### Sheets that contain chlorine and their electron affinity and minimum direct gap

Below are 8 sheets that contain chlorine. We calculated their electron affinity and minimum direct gap with PBE+D3(BJ), using GPAW.

| crystal | form | electron affinity (eV) | minimum direct gap (eV) |
|---|---|---|---|
| BeCl2 | 3 layers | 1.8 | 6.24 |
| ZrCl2 | 2 layers | 3.1 | 1.54 |
| LiGaCl4 | 2 layers | 4.5 | 3.24 |
| LiBiCl4 | 3 layers | 4.6 | 3.06 |
| Re3S4Cl | 2 layers | 5.3 | 1.39 |
| CaMg2Cl6 | single layer | 2.7 | 5.56 |
| MgCl2 | parallel, Cl over Cl | 2.4 | 6.13 |
| CdCl2 | 3 layers | 4.3 | 3.65 |

BeCl2 has the smallest electron affinity of all entries. Re3S4Cl has the largest electron affinity. Crystals with a larger electron affinity tend to have a smaller minimum direct gap. Compare LiGaCl4 (electron affinity 4.5 eV, minimum direct gap 3.24 eV) with ZrCl2 (electron affinity 3.1 eV, minimum direct gap 1.54 eV). LiGaCl4 has the larger electron affinity, yet the larger minimum direct gap.